### Crystals that contain oxygen compared by mean nearest-neighbour distance, band gap and formation energy

The table lists the mean nearest-neighbour distance, band gap and formation energy of 14 crystals that contain oxygen, calculated with PBEsol in VASP 6.6.1. Band gaps from PBEsol are usually smaller than measured ones.

```
crystal     structure  mean nearest-neighbour distance (Å)  band gap (eV)  formation energy (eV/atom)
La2Se2O          Pnma                               2.6016            1.6                      -2.597
Zr2AuSbO6      P4/mmm                               2.1893            0.0                      -2.029
Sr3Cu2PbO6        P-1                               2.1250            0.0                      -1.872
AgSbO3         P4/mbm                               2.0891            0.0                      -0.962
ZnSnO2       I4_1/amd                               2.0746            0.0                      -1.049
La2MoO6         I-42m                               2.0520            3.6                      -2.956
HfCrO2           P321                               2.0482            0.0                      -2.027
CoPdSO            R3m                               2.0160            0.0                      -0.591
GePb3O8          Immm                               2.0104            0.0                      -1.080
Mg3Co5O8         P3m1                               1.9389            0.0                      -1.388
AlAgTe2O8        P2/c                               1.9220            0.0                      -1.288
LiTi2InO6          R3                               1.9101            3.4                      -2.660
Ti2SiSnO8       I-4m2                               1.8125            2.3                      -2.454
V2O5             Pmm2                               1.7538            0.0                      -2.197
```

Where the band gap is larger, the formation energy tends to be lower. The trend fails for Ti2SiSnO8 against La2Se2O. With the larger band gap (2.3 eV against 1.6 eV), Ti2SiSnO8 has the higher formation energy (-2.454 eV/atom against -2.597 eV/atom). The formation energy is highest for CoPdSO, at -0.591 eV/atom, and lowest for La2MoO6, at -2.956 eV/atom.